Sheets that contain chlorine: layer spacing, mean nearest-neighbour distance, band gap and energy above the bulk

For 8 sheets that contain chlorine, the layer spacing, mean nearest-neighbour distance, band gap and energy above the bulk given here were calculated with LDA, using CP2K.

```
crystal        form  layer spacing (Å)  mean nearest-neighbour distance (Å)  band gap (eV)  energy above the bulk (J/m²)
Bi2PICl2   2 layers             10.634                                 2.73          0.924                          0.26
ZrNCl      3 layers              8.970                                 2.31          1.747                          0.15
YZrCl2     2 layers              8.848                                 2.64          0.000                          0.20
ZrCl       2 layers              8.639                                 2.58          0.000                          0.20
Ti2BrN2Cl  2 layers              7.832                                 2.15          0.151                          0.17
AlClO      2 layers              7.619                                 1.99          5.904                          0.15
CuSbPCl    2 layers              7.019                                 2.48          0.000                          0.54
MgCl2      3 layers              5.526                                 2.50          5.164                          0.17
```

As a rule, though with some exceptions, the crystals with the larger band gaps have the lower energies above the bulk. Not every pair follows the pattern. For Bi2PICl2 and YZrCl2, the band gaps are 0.924 eV and 0.000 eV, so Bi2PICl2 has the larger band gap, yet the energies above the bulk are 0.26 J/m² and 0.20 J/m², and the energy above the bulk of Bi2PICl2 is the higher one.